# Table of minimum direct gap and volume per atom for crystals that contain lead

For this exercise we computed the minimum direct gap and volume per atom of 6 crystals that contain lead with PBEsol, using Quantum ESPRESSO 7.5, and collected the results in the following table. The mean atomic mass in the table is not a result of the calculations, since it follows directly from the chemical formula.

```
crystal            mean atomic mass (u)  minimum direct gap (eV)  volume per atom (Å³)
BaSn2PbO6 (Pmm2)                  67.79                    1.714                  13.9
Pb5TeSe2S2 (I4mm)                138.57                    0.342                  28.4
Ti4Pb2O9F2 (C2/m)                 46.34                    2.644                  12.3
SrSn2PbO6 (Fm-3m)                 62.82                    1.396                  13.5
Si4GePbN8 (I-4)                   36.02                    2.041                  11.0
HfPbSO2 (Pmm2)                    89.95                    1.395                  17.2
```

The volume per atom is largest for Pb5TeSe2S2, at 28.4 Å³, and smallest for Si4GePbN8, at 11.0 Å³. The ranking by mean atomic mass matches the ranking by volume per atom exactly, for every crystal in the table.

The calculations cannot tell us whether each of these crystals can be made, and a few of them exist only on paper.